# Minimum optical phonon frequency, maximum zone-centre phonon frequency without LO shift and band gap of crystals that contain nitrogen

The table below lists the minimum optical phonon frequency, maximum zone-centre phonon frequency without LO shift and band gap of 8 crystals that contain nitrogen, calculated with r2SCAN in VASP.

```
crystal	structure	min. optical phonon at Γ (cm⁻¹)	max. phonon at Γ, no LO shift (cm⁻¹)	band gap (eV)
GaCd3N	Pm-3m	-42.51	375.1	0.00
CdSiSbN	P3m1	69.80	881.5	0.00
Y2Sc3N5	I4/mmm	126.61	653.1	0.42
SrHfN2	R-3m	89.85	618.7	0.63
Zr2SN2	P-3m1	163.27	589.7	0.90
Al3P2N	I-4m2	141.16	556.1	1.25
YScInN3	P3m1	106.23	604.1	1.56
GaAl3N4	P3m1	138.70	835.1	3.90
```

The minimum optical phonon frequency hardly separates Al3P2N (141.16 cm⁻¹) from GaAl3N4 (138.70 cm⁻¹). The band gap does: 1.25 eV against 3.90 eV. In general, the higher the minimum optical phonon frequency, the larger the band gap, although the trend is not strict. The trend does not hold for every pair. Zr2SN2 has the higher minimum optical phonon frequency (163.27 cm⁻¹ against 106.23 cm⁻¹), yet its band gap is smaller than that of YScInN3 (0.90 eV against 1.56 eV). Negative entries in the phonon table are to be read as imaginary frequencies. An imaginary frequency indicates that the structure, as given, is not stable.